## Estimated Vickers hardness, mean nearest-neighbour distance and Debye temperature of crystals that contain indium

The table below lists the estimated Vickers hardness, mean nearest-neighbour distance and Debye temperature of 20 crystals that contain indium, as calculated with LDA in CP2K 2026.2.

```
crystal      structure  estimated Vickers hardness (GPa)  mean nearest-neighbour distance (Å)  elastic Debye temperature (K)
Al2InSb3          Imm2                               4.3                               2.6609                            258
InBP2              R3m                               6.7                               2.1051                            404
GaIn2As2P        I-4m2                               5.2                               2.4955                            289
Al2GaInSb4          Pm                               4.4                               2.6505                            257
InN           wurtzite                               8.5                               2.1470                            382
Ga3InSb4         P-43m                               4.4                               2.6557                            243
In3AsP2           Imm2                               4.8                               2.5422                            280
In4SbAs2P        P-42m                               4.0                               2.6066                            238
Ga2InP3           P3m1                               7.0                               2.3652                            382
AlGa2In3Sb6       P31m                               3.9                               2.6763                            228
AlIn2Sb3          P3m1                               3.9                               2.7148                            227
In2PN            P-4m2                               5.7                               2.2813                            314
AlIn3N4          P-43m                              10.3                               1.9936                            452
Ga3InAsN3           Cm                               8.9                               2.0406                            418
In2AsP            P3m1                               4.5                               2.5551                            265
In6SbAsP4         C222                               4.5                               2.5676                            264
In2AsP           P-4m2                               4.6                               2.5597                            268
InP           wurtzite                               5.0                               2.5266                            298
Ga5In3Sb8        I-4m2                               4.0                               2.6654                            229
AlIn2P3           P3m1                               5.7                               2.4325                            351
```

As a broad tendency, the crystals with a higher estimated Vickers hardness are also the ones with a higher Debye temperature, though not in every case. The comparison between InN and InBP2 departs from this pattern, since InN has the higher estimated Vickers hardness, 8.5 GPa against 6.7 GPa, while its Debye temperature is lower, 382 K against 404 K. The 4 crystals that contain nitrogen have a mean estimated Vickers hardness of 8.3 GPa, while the remaining crystals average 4.8 GPa.